The table lists the ionisation energy and band gap of 18 films with (010) faces. All values were calculated with HSE03 in VASP. The structures used here come from an earlier relaxation with PBE.

```
crystal	crystal structure	film	ionisation energy (eV)	band gap (eV)
Ba3Cd2Sb4(010)	C2/m	9.9 Å	3.49	0.17
Ba2Sn(010)	Pnma	11.4 Å	2.45	0.35
GaIn2SbAs2(010)	Imm2	6.5 Å	4.76	0.70
SiGe5(010)	Imm2	18.2 Å, H-capped	4.64	0.97
Sc2GeTe3Se(010)	Imm2	8.8 Å	4.85	1.03
SiGe(010)	Imm2	17.8 Å, H-capped	4.75	1.31
GeSnS2(010)	Cm	7.9 Å	5.09	1.42
Sb4Te3Se3(010)	C2/m	8.3 Å	5.40	1.47
Ge2TeS(010)	Cm	4.0 Å	5.32	1.48
TiGeO4(010)	Cmmm	16.3 Å	8.58	2.34
SiGeN2O(010)	Cm	7.5 Å	7.23	2.54
AlAgSeS(010)	Cc	8.3 Å	6.29	2.54
HfO2(010)	P2_1/c	5.2 Å	4.75	2.88
TeO2(010)	P2_12_12_1	7.7 Å	6.63	3.97
ZrTiO4(010)	P2_12_12	12.8 Å	7.51	4.00
TiO2(010)	Pnma	3.8 Å	8.74	4.84
ZrHfO4(010)	Pmmn	7.2 Å	6.89	4.90
SiO2(010)	Pna2_1	14.3 Å	9.12	5.16
```

The table shows a link between the two properties. A larger band gap mostly comes with a higher ionisation energy. Compare HfO2(010) with Sb4Te3Se3(010). The band gap is larger for HfO2(010) (2.88 eV) than for Sb4Te3Se3(010) (1.47 eV). Still, the ionisation energy of HfO2(010) is lower, at 4.75 eV against 5.40 eV.